Here we turn to 7 crystals of four elements. Their maximum zone-centre phonon frequency without LO shift, density and bulk modulus, as calculated with SevenNet-0 in SevenNet, are listed in the table that follows.

```
crystal,structure,"max. phonon at Γ, no LO shift (cm⁻¹)",density (g/cm³),bulk modulus (GPa)
TaWMo2N2,P2_1/m,592,13.07,264
HfTaCrN3,Imm2,487,11.80,272
NiAuPd4Sn2,Pmmm,163,11.60,140
Zr2HfCN2,P-3m1,530,8.96,245
La2LuScO6,Pm,565,6.68,133
Ba6SiGeI4,Fdd2,214,4.34,25
LiYTi2O6,Pmn2_1,751,4.29,127
```

Of the crystals in the table, HfTaCrN3 has the highest bulk modulus, 272 GPa, and Ba6SiGeI4 the lowest, 25 GPa. On the whole, crystals with a higher density also tend to have a higher bulk modulus, although the trend is not without exceptions. TaWMo2N2 is one case that doesn't fit. Its density of 13.07 g/cm³ is higher than the 11.80 g/cm³ of HfTaCrN3. Its bulk modulus of 264 GPa is lower than the 272 GPa of HfTaCrN3. The crystals Ba6SiGeI4 and LiYTi2O6 have nearly the same density, 4.34 g/cm³ and 4.29 g/cm³, yet their bulk modulus differs clearly, at 25 GPa for Ba6SiGeI4 and 127 GPa for LiYTi2O6.